Below are the maximum shift of a host atom and gap between filled and empty levels of 6 hydrogen interstitials in crystals that contain chlorine, all calculated in VASP 6.6.1 at the PBEsol level.

```
crystal     crystal structure                            defect  max. shift of a host atom (Å)  gap between filled and empty levels (eV)
Cs2NaAlCl6              Fm-3m  H interstitial, cell of 31 atoms                          0.705                                     0.682
Cs2LiInCl6              Fm-3m  H interstitial, cell of 31 atoms                          0.484                                     0.000
Cs2LiSbCl6             P4/mmm  H interstitial, cell of 31 atoms                          0.415                                     0.000
KNa4Cl5                  Immm  H interstitial, cell of 31 atoms                          0.128                                     1.866
Ba2BrClF2                P4mm  H interstitial, cell of 25 atoms                          0.106                                     1.478
LaYCl6                    P-6  H interstitial, cell of 25 atoms                          0.088                                     0.000
```

No clear link between maximum shift of a host atom and gap between filled and empty levels appears in these values. For the 3 crystals that contain caesium, the gap between filled and empty levels averages 0.227 eV. For the others it averages 1.115 eV.